A look at distance to the site's neighbours and substitution energy in point defects in crystals that contain zinc

None of the values below were measured. The distance to the site's neighbours and substitution energy of these 9 point defects in crystals that contain zinc were calculated with PBE in VASP.

| crystal | crystal structure | defect | mean distance to neighbours (Å) | substitution energy (eV) |
|---|---|---|---|---|
| ZnHg2Te3 | Imm2 | Al-doped, cell of 30 atoms | 2.69 | 0.2 |
| Zn2GeSnO6 | R3 | Ga-doped, cell of 40 atoms | 2.02 | 1.1 |
| ZnCdSeS | I2_12_12_1 | As-doped, cell of 32 atoms | 2.53 | 2.0 |
| MgZnCd2Se4 | I-4 | Al-doped, cell of 32 atoms | 2.47 | 1.6 |
| MgZnSeS | Pmm2 | Br-doped, cell of 32 atoms | 2.79 | 1.2 |
| ZnCd3O4 | P-43m | Mg-doped, cell of 32 atoms | 2.00 | -2.5 |
| Zn3Cd2O5 | Cm | N-doped, cell of 30 atoms | 2.10 | 4.5 |
| Zn3CdSe4 | P-43m | In-doped, cell of 32 atoms | 2.67 | 1.0 |
| ZnCd3Te2Se2 | P3m1 | In-doped, cell of 32 atoms | 2.86 | 0.7 |

In-doped ZnCd3Te2Se2 tops the list for distance to the site's neighbours with 2.86 Å, while Mg-doped ZnCd3O4 comes last with 2.00 Å. Set side by side, the substitution energies and distances to the site's neighbours in the table do not follow each other in any obvious way. On average, the distance to the site's neighbours comes to 2.04 Å for the 3 crystals that contain oxygen, and to 2.67 Å for the rest.

Energies of the defects, all neutral, are given for atoms exchanged with the pure elements.